For 10 crystals that contain hafnium, we calculated the longitudinal speed of sound, Debye temperature and shear modulus with PET-MAD-S 1.6, using UPET. The results are collected in the table.

```
crystal    structure  longitudinal speed of sound (km/s)  elastic Debye temperature (K)  shear modulus (GPa)
Zr2HfNbN4      P-6m2                                 7.2                          634.4               174.33
Zr2HfN4         Imma                                 6.9                          513.5                99.24
Hf3C2N          C2/m                                 5.9                          515.8               169.80
HfW2MoSi5         Cm                                 5.7                          416.4                92.82
Hf3Ti3Si4       Amm2                                 5.6                          433.9                89.59
HfTiSiGe          Pm                                 5.4                          405.4                80.38
Hf2SiSn       P2_1/m                                 4.3                          293.7                60.73
HfTiTe4           Pc                                 3.6                          204.4                25.31
Zr3HfRe8        P3m1                                 3.5                          181.4                29.99
Hf2W            Cmmm                                 3.2                          182.2                32.69
```

The longitudinal speed of sound and the Debye temperature tend to move together in this table, although not every pair of crystals follows the pattern. Not every pair fits. Take Zr2HfN4 (longitudinal speed of sound 6.9 km/s, Debye temperature 513.5 K) and Hf3C2N (longitudinal speed of sound 5.9 km/s, Debye temperature 515.8 K): Zr2HfN4 has the higher longitudinal speed of sound, yet its Debye temperature is lower. Averaged over the 3 crystals that contain nitrogen, the longitudinal speed of sound comes to 6.7 km/s. The other crystals average 4.5 km/s.